Listed below are the mean nearest-neighbour distance, band gap and work function of 9 films that contain oxygen, as obtained from calculations at the LDA level with GPAW 26.7.0.

```
crystal        crystal structure    film  mean nearest-neighbour distance (Å)  band gap (eV)  work function (eV)
TiNbO4(100)              P-42_1m   7.0 Å                                1.871          0.000                4.74
VO2(100)                P4_2/mnm   9.1 Å                                1.810          0.000                5.89
MoO2(001)               P4_2/mnm   6.7 Å                                1.894          0.000                4.23
TaNbW2O8(010)               Cmmm   3.5 Å                                1.940          0.000                5.20
V2Mn2O7(010)                C2/m  12.8 Å                                1.765          0.000                4.96
CuBiSeO(100)              P4/nmm   5.8 Å                                2.277          0.000                4.18
V2CO(11-20)                 R-3m   7.3 Å                                1.950          0.000                4.29
TiO(10-10)                 P-62m   7.1 Å                                1.991          0.000                3.80
CuO(10-10)              wurtzite   5.4 Å                                1.804          0.000                6.00
```

In the majority of cases, the crystals of larger mean nearest-neighbour distance are those of smaller work function. An exception is VO2(100). Its mean nearest-neighbour distance (1.810 Å) is larger than that of V2Mn2O7(010) (1.765 Å), yet its work function, 5.89 eV, is larger than the 4.96 eV of V2Mn2O7(010).